## Computed minimum direct gap and effective electron mass across crystals that contain yttrium

Below are the minimum direct gap and effective electron mass of 17 crystals that contain yttrium. All values come from mBJ calculations run in VASP. Relaxation of the structures had been done with PBE before this step.

| crystal | structure | minimum direct gap (eV) | electron mass (mₑ) |
|---|---|---|---|
| Y3AlO6 | R3 | 6.159 | 1.96 |
| Y2C2N4O | C2/c | 4.549 | 1.79 |
| YBe2N2Cl | P-6m2 | 2.570 | 1.31 |
| YF3 | Fm-3m | 6.986 | 1.23 |
| LaYMgO4 | I4mm | 4.245 | 1.19 |
| LaYSc2O6 | P-3m1 | 4.531 | 1.15 |
| YScN2 | P3m1 | 2.695 | 0.82 |
| YAlGaN3 | Cm | 3.612 | 0.80 |
| CaYGaO4 | I4mm | 5.521 | 0.80 |
| NaYZr2O6 | Fm-3m | 3.154 | 0.68 |
| Y2InN3 | P-3m1 | 2.802 | 0.52 |
| Y2Mg3As4 | P-43m | 2.170 | 0.50 |
| YSc2GaN4 | P4/mmm | 1.256 | 0.37 |
| YGa2BN4 | Pm | 3.087 | 0.31 |
| YAl2InN4 | Pm | 2.638 | 0.29 |
| YIn2N3 | Immm | 1.495 | 0.16 |
| YGaInN3 | I4mm | 1.281 | 0.13 |

Among these crystals, Y3AlO6 has the largest effective electron mass (1.96 mₑ) and YGaInN3 the smallest (0.13 mₑ). Where the effective electron mass is larger, the minimum direct gap is usually larger too.

Against this trend, YBe2N2Cl has a larger effective electron mass than YAlGaN3 (1.31 mₑ and 0.80 mₑ), but its minimum direct gap of 2.570 eV is smaller than the 3.612 eV of YAlGaN3. In the comparison of LaYMgO4 with CaYGaO4, we found a further exception. Here LaYMgO4 has the larger effective electron mass (1.19 mₑ versus 0.80 mₑ for CaYGaO4), and still its minimum direct gap is smaller (4.245 eV versus 5.521 eV).